## Point defects in crystals that contain nickel: density of states near the Fermi level and defect formation energy

The following table gives the density of states near the Fermi level and defect formation energy for 16 point defects in crystals that contain nickel. The values are results of PBE calculations run in GPAW.

| crystal | crystal structure | defect | DOS within 0.4 eV of the Fermi level (states/eV per atom) | defect formation energy (eV) |
|---|---|---|---|---|
| Ni3Pd2 | I4/mmm | Pd-on-Ni antisite (next to 4 Ni and 8 Pd), cell of 25 atoms | 1.5 | 0.1 |
| TiAl3Ni2 | P-3m1 | Al-on-Ni antisite, cell of 24 atoms | 0.7 | 0.6 |
| AlNiCu | P3m1 | Cu vacancy, cell of 26 atoms | 0.6 | 1.2 |
| CoNi2S4 | spinel | Ni vacancy, cell of 27 atoms | 0.6 | 2.1 |
| NiTe2 | CdI2 type | Te-on-Ni antisite, cell of 27 atoms | 0.5 | 2.4 |
| FeNiSi4 | R-3m | Si vacancy (4-fold site), cell of 23 atoms | 0.5 | 2.1 |
| NiAsSe | P2_13 | Se-on-Ni antisite, cell of 24 atoms | 0.5 | 2.0 |
| NiPd2IrGe2 | P-4m2 | Pd vacancy, cell of 23 atoms | 0.4 | 1.3 |
| AlGaNi2 | Heusler | Al-on-Ni antisite, cell of 32 atoms | 0.4 | 1.5 |
| Ni3PtSi2Ge2 | Pm | Si-on-Ni antisite (site 1 of 3), cell of 32 atoms | 0.4 | 2.5 |
| Al5Ni2 | P6_3/mmc | C interstitial, cell of 29 atoms | 0.4 | 1.6 |
| NiB | Cmcm | Ni vacancy, cell of 23 atoms | 0.3 | 1.2 |
| TiCoNiSi6 | P3m1 | Ti vacancy, cell of 35 atoms | 0.3 | 2.8 |
| CoNi3Si8 | I4/mmm | Ni-on-Si antisite, cell of 24 atoms | 0.3 | 0.2 |
| Al3NiAg2 | P4/mmm | Ag-on-Ni antisite, cell of 24 atoms | 0.3 | 2.0 |
| LiAl2Ni | Heusler | Li vacancy, cell of 31 atoms | 0.3 | 0.3 |

Knowledge of the density of states near the Fermi level of a crystal in this table gives little indication of its defect formation energy. Among the entries, the Ti vacancy in TiCoNiSi6 has the highest defect formation energy, at 2.8 eV, and the Pd-on-Ni antisite in Ni3Pd2 has the lowest defect formation energy, at 0.1 eV. Defect energies here refer to neutral defects, with the pure elements as the source and sink of exchanged atoms.